Computed surface energy, electron affinity, ionisation energy and minimum direct gap across films that contain tellurium

The table covers 21 films that contain tellurium. Each row gives surface energy, electron affinity, ionisation energy and minimum direct gap as calculated with PBEsol, using VASP.

```json
[
  {"crystal": "YCuTe2(11-20)", "crystal structure": "P3m1", "film": "6.4 Å", "surface energy (J/m²)": 0.6, "electron affinity (eV)": 4.03, "ionisation energy (eV)": 4.651, "minimum direct gap (eV)": 0.85},
  {"crystal": "Pb5TeSeS3(11-20)", "crystal structure": "R3m", "film": "6.4 Å", "surface energy (J/m²)": 0.5, "electron affinity (eV)": 3.99, "ionisation energy (eV)": 4.546, "minimum direct gap (eV)": 0.77},
  {"crystal": "SiTe2(110)", "crystal structure": "I-42d", "film": "6.7 Å", "surface energy (J/m²)": 0.5, "electron affinity (eV)": 4.15, "ionisation energy (eV)": 5.155, "minimum direct gap (eV)": 1.06},
  {"crystal": "KAlTe2(101)", "crystal structure": "I4/mcm", "film": "8.0 Å", "surface energy (J/m²)": 0.4, "electron affinity (eV)": 2.78, "ionisation energy (eV)": 4.757, "minimum direct gap (eV)": 2.10},
  {"crystal": "MgTe(11-20)", "crystal structure": "wurtzite", "film": "13.7 Å", "surface energy (J/m²)": 0.3, "electron affinity (eV)": 3.33, "ionisation energy (eV)": 5.914, "minimum direct gap (eV)": 2.59},
  {"crystal": "Ge4SnTe5(010)", "crystal structure": "Cm", "film": "8.4 Å", "surface energy (J/m²)": 0.3, "electron affinity (eV)": 4.09, "ionisation energy (eV)": 4.558, "minimum direct gap (eV)": 0.50},
  {"crystal": "Mg2Zn3Te5(010)", "crystal structure": "R3m", "film": "8.7 Å", "surface energy (J/m²)": 0.3, "electron affinity (eV)": 3.35, "ionisation energy (eV)": 5.525, "minimum direct gap (eV)": 2.18},
  {"crystal": "Cd4TeSeS2(010)", "crystal structure": "Cm", "film": "8.6 Å", "surface energy (J/m²)": 0.3, "electron affinity (eV)": 4.15, "ionisation energy (eV)": 5.706, "minimum direct gap (eV)": 1.55},
  {"crystal": "Cd2TeSe(100)", "crystal structure": "Pmn2_1", "film": "6.7 Å", "surface energy (J/m²)": 0.3, "electron affinity (eV)": 3.87, "ionisation energy (eV)": 5.625, "minimum direct gap (eV)": 1.75},
  {"crystal": "Ge3Te2S(010)", "crystal structure": "Cm", "film": "4.0 Å", "surface energy (J/m²)": 0.3, "electron affinity (eV)": 3.98, "ionisation energy (eV)": 4.672, "minimum direct gap (eV)": 0.83},
  {"crystal": "Pb2TeS(11-20)", "crystal structure": "R-3m", "film": "4.4 Å", "surface energy (J/m²)": 0.3, "electron affinity (eV)": 3.36, "ionisation energy (eV)": 4.840, "minimum direct gap (eV)": 1.56},
  {"crystal": "Cd3Hg2Te5(100)", "crystal structure": "I-4m2", "film": "6.9 Å", "surface energy (J/m²)": 0.2, "electron affinity (eV)": 4.02, "ionisation energy (eV)": 5.060, "minimum direct gap (eV)": 1.04},
  {"crystal": "Cd3TeSe2(110)", "crystal structure": "Cmc2_1", "film": "4.3 Å", "surface energy (J/m²)": 0.2, "electron affinity (eV)": 3.61, "ionisation energy (eV)": 5.815, "minimum direct gap (eV)": 2.21},
  {"crystal": "LiInTe2(11-20)", "crystal structure": "P3m1", "film": "4.5 Å", "surface energy (J/m²)": 0.2, "electron affinity (eV)": 3.68, "ionisation energy (eV)": 5.813, "minimum direct gap (eV)": 2.20},
  {"crystal": "Te2Se(100)", "crystal structure": "C2", "film": "14.4 Å", "surface energy (J/m²)": 0.2, "electron affinity (eV)": 4.22, "ionisation energy (eV)": 4.685, "minimum direct gap (eV)": 0.47},
  {"crystal": "Sn2TeS(11-20)", "crystal structure": "R-3m", "film": "4.3 Å", "surface energy (J/m²)": 0.2, "electron affinity (eV)": 3.68, "ionisation energy (eV)": 4.787, "minimum direct gap (eV)": 1.33},
  {"crystal": "ZnCd3HgTe5(010)", "crystal structure": "Cm", "film": "4.5 Å", "surface energy (J/m²)": 0.2, "electron affinity (eV)": 3.44, "ionisation energy (eV)": 5.292, "minimum direct gap (eV)": 1.85},
  {"crystal": "Pb4TeSe2S(110)", "crystal structure": "P4mm", "film": "12.3 Å", "surface energy (J/m²)": 0.2, "electron affinity (eV)": 3.74, "ionisation energy (eV)": 4.450, "minimum direct gap (eV)": 0.72},
  {"crystal": "SnPb2TeSe2(010)", "crystal structure": "Imm2", "film": "12.4 Å", "surface energy (J/m²)": 0.2, "electron affinity (eV)": 3.64, "ionisation energy (eV)": 4.300, "minimum direct gap (eV)": 0.66},
  {"crystal": "ZnHg3Te2Se2(010)", "crystal structure": "Cm", "film": "4.4 Å", "surface energy (J/m²)": 0.2, "electron affinity (eV)": 3.84, "ionisation energy (eV)": 5.250, "minimum direct gap (eV)": 1.41},
  {"crystal": "HgTe(10-10)", "crystal structure": "wurtzite", "film": "8.0 Å", "surface energy (J/m²)": 0.1, "electron affinity (eV)": 4.23, "ionisation energy (eV)": 4.894, "minimum direct gap (eV)": 0.66}
]
```

The ionisation energy and the minimum direct gap mostly go together. A higher ionisation energy usually comes with a larger minimum direct gap. SiTe2(110) and KAlTe2(101) go against this: SiTe2(110) has the higher ionisation energy (5.155 eV against 4.757 eV), yet its minimum direct gap is smaller, 1.06 eV against 2.10 eV.

The mean minimum direct gap is 0.83 eV among the crystals that contain tin (there are 3) and 1.43 eV among the others. The ionisation energy hardly separates Pb2TeS(11-20) (4.840 eV) from HgTe(10-10) (4.894 eV), while the minimum direct gap does: 1.56 eV for Pb2TeS(11-20), 0.66 eV for HgTe(10-10). Te2Se(100) has the smallest minimum direct gap, 0.47 eV, and MgTe(11-20) the largest, 2.59 eV.